I calculated the elastic constant C33, electronic permittivity and elastic constant C13 of 6 crystals of space group R-3 with LDA, running VASP, and set out the values in the table below.

| crystal | C33 (GPa) | electronic relative permittivity | C13 (GPa) |
|---|---|---|---|
| Li2ZrMoO6 | 252.56 | 6.353 | 109 |
| YAlO3 | 288.26 | 3.995 | 113 |
| MgTiO3 | 287.04 | 4.764 | 106 |
| La2YAlO6 | 268.15 | 4.773 | 103 |
| MgSnO3 | 244.69 | 3.808 | 95 |
| ScAlO3 | 342.08 | 4.168 | 134 |

The highest electronic permittivity in the table belongs to Li2ZrMoO6 and the lowest to MgSnO3. I have looked for a pattern linking elastic constant C33 and electronic permittivity in these data and found none that is clear.